# Crystals that contain mercury and their densities

Calculated values of densities are reported here for 18 crystals that contain mercury. They were obtained with VASP at the PBEsol level. The mean atomic mass is fixed by the chemical formula and is therefore not a result of the calculations.

| crystal | density (g/cm³) | mean atomic mass (u) |
|---|---|---|
| HgTe (rock salt) | 10.05 | 164.1 |
| La3Hg (P6_3/mmc) | 8.61 | 154.3 |
| CdHg2Te3 (I-4m2) | 7.19 | 149.4 |
| Sr2CaHg3 (P-3m1) | 7.86 | 136.2 |
| Cd2Hg2Te3Se (Pmmm) | 8.66 | 136.0 |
| Hg4TeSeS2 (P-4m2) | 7.80 | 134.1 |
| Zn2HgTe3 (P6_3mc) | 6.57 | 119.0 |
| Hg2SnTeS2 (Imm2) | 8.25 | 118.6 |
| Cd4Hg4TeSe4S3 (R3m) | 6.65 | 112.0 |
| Cd3HgSe4 (Cmmm) | 7.76 | 106.7 |
| Ti3Hg (Pm-3n) | 8.51 | 86.0 |
| Zn3Hg2SeS4 (R3m) | 6.02 | 80.5 |
| CaZnHgS3 (P3m1) | 4.50 | 67.0 |
| Ti2HgN2 (P4mm) | 6.75 | 64.9 |
| MgHgO2 (R3m) | 7.42 | 64.2 |
| MgCdHgO3 (Cmc2_1) | 7.07 | 64.2 |
| CsHgAs3O6 (R3) | 4.95 | 59.5 |
| Rb2HgMoF6 (Fm-3m) | 4.37 | 58.1 |

Across the table, the density is highest for HgTe (10.05 g/cm³) and lowest for Rb2HgMoF6 (4.37 g/cm³). The mean atomic mass and the density are positively correlated in this set, in that a higher mean atomic mass usually goes together with a higher density. CdHg2Te3 and Ti3Hg depart from this trend: CdHg2Te3 has the higher mean atomic mass (149.4 u against 86.0 u), yet its density is lower (7.19 g/cm³ against 8.51 g/cm³). That CdHg2Te3 is less dense than Ti3Hg in spite of its heavier atoms is explained by the room these atoms occupy: the volume per atom of CdHg2Te3 is 34.51 Å³, against 16.79 Å³. With density defined as mean atomic mass over volume per atom, this is sufficient to reverse the order. A mean density of 5.70 g/cm³ is found for the 3 crystals that contain zinc, and a mean of 7.46 g/cm³ for all others. These results do not establish that every crystal considered can be produced, and a number of them remain purely hypothetical.